**Results for bromine-doped crystals: distance to the site's neighbours and change in volume per atom**

The table lists the distance to the site's neighbours and change in volume per atom of 6 bromine-doped crystals, which we calculate with MACE-MPA-0 in MACE.

```
crystal      crystal structure                      defect  mean distance to neighbours (Å)  change in volume (%)
PbTe                 rock salt  Br-doped, cell of 32 atoms                            3.367                 0.667
CdHg2Te3                  P3m1  Br-doped, cell of 24 atoms                            3.166                 1.846
Cd3Hg3Se4S2               P3m1  Br-doped, cell of 36 atoms                            3.020                 1.227
Mg3SeS2                   P3m1  Br-doped, cell of 24 atoms                            2.818                 0.919
Ti3Se4                  P6_3/m  Br-doped, cell of 28 atoms                            2.702                 0.004
AlCuO2                P6_3/mmc  Br-doped, cell of 32 atoms                            2.415                 5.811
```

Comparing the distance to the site's neighbours with the change in volume per atom, we see no consistent pattern. The largest value of the distance to the site's neighbours belongs to Br-doped PbTe (3.367 Å) and the smallest to Br-doped AlCuO2 (2.415 Å).